**Calculated elastic constant C12 and density of crystals of space group I-4m2 that contain oxygen**

The values below are elastic constant C12 and density of 17 crystals of space group I-4m2 that contain oxygen, computed with SevenNet-0 as implemented in SevenNet.

```
crystal      C12 (GPa)  density (g/cm³)
SiGeSn2O8        71.66             5.60
LaGdP2O8         26.40             5.02
ZrTi2NbO8       148.42             4.56
Hf2SiSnO8       119.71             7.18
ZrGeO4          107.67             4.84
TaSbO4          135.18             6.54
HfSi2SnO8        64.87             6.02
La2Ti3PdO10      71.77             5.65
YTaSi2O8         61.00             5.54
LaTaSi2O8        67.95             5.79
LaTaSiGeO8       71.70             6.02
ZrTiSiSnO8       84.77             4.81
CsKNClO8         16.62             2.84
Li2ScInO4       115.64             4.54
YTaSiGeO8        63.96             5.83
Zr2SiGeO8        73.41             4.83
SnSiO4          107.79             5.03
```

No clear tendency links the elastic constant C12 of these crystals to their density. A mean density of 5.94 g/cm³ holds for the 5 crystals that contain tantalum, and a mean of 5.08 g/cm³ for all others. Of all entries, Hf2SiSnO8 has the highest density, 7.18 g/cm³, and CsKNClO8 the lowest, 2.84 g/cm³.

Calculations like these do not tell whether every listed crystal can be made. Some have never been made and exist only on paper.